Calculated minimum optical phonon frequency, longitudinal speed of sound and bulk modulus of crystals that contain nickel

Below are the minimum optical phonon frequency, longitudinal speed of sound and bulk modulus of 8 crystals that contain nickel. All values come from SevenNet-l3i5 calculations run in SevenNet.

```json
[
  {"crystal": "Al3NiN (Pm-3m)", "min. optical phonon at Γ (cm⁻¹)": 83, "longitudinal speed of sound (km/s)": 8.63, "bulk modulus (GPa)": 235},
  {"crystal": "FeNiMo4B4 (C2/m)", "min. optical phonon at Γ (cm⁻¹)": 141, "longitudinal speed of sound (km/s)": 7.31, "bulk modulus (GPa)": 302},
  {"crystal": "NiPt3Si2Ge2 (Pm)", "min. optical phonon at Γ (cm⁻¹)": 37, "longitudinal speed of sound (km/s)": 4.14, "bulk modulus (GPa)": 156},
  {"crystal": "Mn4FeNiB4 (C2/m)", "min. optical phonon at Γ (cm⁻¹)": 117, "longitudinal speed of sound (km/s)": 6.53, "bulk modulus (GPa)": 190},
  {"crystal": "ZrNi4Pd (F-43m)", "min. optical phonon at Γ (cm⁻¹)": 110, "longitudinal speed of sound (km/s)": 5.50, "bulk modulus (GPa)": 186},
  {"crystal": "CoNiPtRu3 (P4mm)", "min. optical phonon at Γ (cm⁻¹)": 66, "longitudinal speed of sound (km/s)": 5.08, "bulk modulus (GPa)": 233},
  {"crystal": "Al3NiIrRu (P4mm)", "min. optical phonon at Γ (cm⁻¹)": 78, "longitudinal speed of sound (km/s)": 5.54, "bulk modulus (GPa)": 199},
  {"crystal": "Fe2Ni5 (C2/m)", "min. optical phonon at Γ (cm⁻¹)": 118, "longitudinal speed of sound (km/s)": 5.30, "bulk modulus (GPa)": 155}
]
```

Of all entries, FeNiMo4B4 has the highest bulk modulus (302 GPa) and Fe2Ni5 the lowest (155 GPa). Where the bulk modulus is higher, the longitudinal speed of sound is mostly higher too. Compare CoNiPtRu3 and Mn4FeNiB4: the bulk modulus is 233 GPa for CoNiPtRu3 and 190 GPa for Mn4FeNiB4, while the longitudinal speed of sound is 5.08 km/s and 6.53 km/s. So the crystal with the higher bulk modulus here has the lower longitudinal speed of sound. Although their bulk moduli are close (235 GPa for Al3NiN, 233 GPa for CoNiPtRu3), the longitudinal speed of sound of Al3NiN is 8.63 km/s and that of CoNiPtRu3 is 5.08 km/s.